Table of density of states near the Fermi level, volume per atom and degree of spin polarisation near the Fermi level for crystals of space group P4mm

We calculated the density of states near the Fermi level, volume per atom and degree of spin polarisation near the Fermi level of 9 crystals of space group P4mm with PBEsol in VASP 6.6.1. The table collects the results.

| crystal | DOS within 0.2 eV of the Fermi level (states/eV per atom) | volume per atom (Å³) | degree of spin polarisation (%) |
|---|---|---|---|
| FeNiAgPb | 1.03 | 15.747 | 62.27 |
| Fe5Co3NiPt | 0.87 | 11.446 | 61.39 |
| Fe6CoNi2Pt | 0.91 | 11.508 | 45.93 |
| TiVCu3Pb3 | 0.81 | 17.956 | 38.60 |
| Co3Pd3Sb2 | 0.68 | 14.034 | 35.51 |
| MnFe6CoPt2 | 0.96 | 11.848 | 12.27 |
| Co3Cu3Sb2 | 0.88 | 13.100 | 10.80 |
| CdCoIrSi | 0.52 | 13.506 | 6.07 |
| Mn2Ag2SbAs | 0.38 | 17.510 | 5.21 |

Among these crystals, FeNiAgPb has the highest degree of spin polarisation near the Fermi level, at 62.27 %, and Mn2Ag2SbAs the lowest degree of spin polarisation near the Fermi level, at 5.21 %. The crystals with a higher degree of spin polarisation near the Fermi level mostly also have a higher density of states near the Fermi level.

Fe5Co3NiPt runs against this tendency: its degree of spin polarisation near the Fermi level is higher than that of MnFe6CoPt2 (61.39 % vs. 12.27 %), but its density of states near the Fermi level is lower (0.87 states/eV per atom vs. 0.96 states/eV per atom). The mean degree of spin polarisation near the Fermi level is 56.53 % for the 3 crystals that contain nickel and 18.08 % for the others.